I computed the mean nearest-neighbour distance and band gap for 8 crystals of space group P3m1 that contain sulfur with r2SCAN+rVV10, using VASP, and collect the results in the following table.

| crystal | mean nearest-neighbour distance (Å) | band gap (eV) |
|---|---|---|
| Ga4TeSe2S | 2.453 | 1.0 |
| Al4TeSe2S | 2.470 | 1.0 |
| W4Se5S3 | 2.483 | 0.8 |
| NbWSe2S2 | 2.487 | 0.0 |
| ReSnSe2S2 | 2.543 | 0.0 |
| PtTeS | 2.544 | 0.0 |
| W4Te3Se3S2 | 2.562 | 0.0 |
| In4TeSe2S | 2.668 | 0.7 |

The mean nearest-neighbour distance ranges from 2.453 Å for Ga4TeSe2S up to 2.668 Å for In4TeSe2S. The band gap and the mean nearest-neighbour distance tend to move in opposite directions: where the band gap is larger, the mean nearest-neighbour distance is mostly smaller.

Not every pair follows this. For In4TeSe2S the band gap is 0.7 eV and for NbWSe2S2 it is 0.0 eV, so In4TeSe2S has the larger band gap, yet the mean nearest-neighbour distance of In4TeSe2S, 2.668 Å, is larger than that of NbWSe2S2, 2.487 Å. I find no steady trend in the mean nearest-neighbour distance as one element is replaced by the next heavier one in its group: Al4TeSe2S 2.470 Å, Ga4TeSe2S 2.453 Å, In4TeSe2S 2.668 Å.